The table below lists the distance to the site's neighbours and change in volume per atom of 17 point defects in crystals that contain barium, calculated with r2SCAN in VASP.

```
crystal    crystal structure                      defect  mean distance to neighbours (Å)  change in volume (%)
BaBiO3                   R-3  Se-doped, cell of 30 atoms                           1.8394                 -2.22
Ba2CuO3                 Immm                     6.67% N                           1.9829                  0.64
BaH2                    Pnma  Sc-doped, cell of 24 atoms                           2.3719                 -7.65
BaCo2Ge2              I4/mmm                      25% Zn                           2.4930                  5.33
BaIr2P2               I4/mmm                      25% As                           2.5102                  2.11
Ba3Al2Si2               Immm                      25% Ge                           2.5896                  0.41
BaCu4As2                R-3m  Sn-doped, cell of 28 atoms                           2.6543                  2.02
BaAl2In2                Imm2                      25% Si                           2.8102                 -0.69
BaMg2Bi2               P-3m1                    16.7% Sn                           2.9042                 -0.38
BaS                rock salt                    12.5% La                           3.0160                 -3.96
BaSi2              CdI2 type                    16.7% Na                           3.2532                 -1.55
BaAlSi                 P-6m2  Ca-doped, cell of 24 atoms                           3.5069                 -2.26
BaPd2As2              P4/mmm                       25% K                           3.5377                 -1.11
BaAu5                 P6/mmm  Sr-doped, cell of 36 atoms                           3.5560                 -0.71
Ba2AgSb              Heusler  Cd-doped, cell of 32 atoms                           3.6818                  0.62
BaPtGe                 P2_13                       25% K                           3.8015                 -0.47
Ba3AsN                 Pm-3m                    12.5% Te                           3.9241                  0.35
```

Across these crystals, change in volume per atom shows no clear dependence on distance to the site's neighbours. Change in volume per atom ranges from -7.65 % for Sc-doped BaH2 up to 5.33 % for BaCo2Ge2 with 25% Zn.